**Calculated change in volume per atom, distance to the site's neighbours, substitution energy and gap between filled and empty levels of bromine-doped crystals that contain chlorine**

Calculations with VASP at the PBE level furnish the change in volume per atom, distance to the site's neighbours, substitution energy and gap between filled and empty levels of the 9 bromine-doped crystals that contain chlorine collected in the following table.

```
crystal    crystal structure                      defect  change in volume (%)  mean distance to neighbours (Å)  substitution energy (eV)  gap between filled and empty levels (eV)
LuBi2ClO4             P4/mmm  Br-doped, cell of 32 atoms                   1.0                            3.645                      0.30                                       1.5
LiCl                wurtzite  Br-doped, cell of 36 atoms                   1.2                            2.519                      0.48                                       5.8
Sn2SbCl                 R-3m  Br-doped, cell of 28 atoms                   0.9                            3.263                      0.18                                       0.0
Na3Ag2Cl5               R-3m  Br-doped, cell of 30 atoms                   1.2                            2.939                      0.41                                       2.6
NaCl               rock salt  Br-doped, cell of 32 atoms                   1.2                            2.920                      0.43                                       4.9
CuCl             zinc blende  Br-doped, cell of 32 atoms                   1.0                            2.468                      0.20                                       0.5
SrCl2               fluorite  Br-doped, cell of 24 atoms                   1.2                            3.115                      0.52                                       5.1
CsCl               CsCl type  Br-doped, cell of 32 atoms                   0.9                            3.701                      0.27                                       4.9
LaCl3                 P6_3/m  Br-doped, cell of 24 atoms                   1.0                            3.389                      0.47                                       3.6
```

- Of the crystals in the table, Br-doped SrCl2 has the highest substitution energy, at 0.52 eV, and Br-doped Sn2SbCl the lowest, at 0.18 eV.
- There is a general tendency for the substitution energy to be higher in those crystals whose gap between filled and empty levels is larger.
- Compare Br-doped CsCl with Br-doped Na3Ag2Cl5: the gap between filled and empty levels is larger for Br-doped CsCl (4.9 eV, against 2.6 eV), whereas the substitution energy is lower (0.27 eV, against 0.41 eV).

All defects considered are neutral. Their energies are taken with respect to exchange of atoms with the pure elements.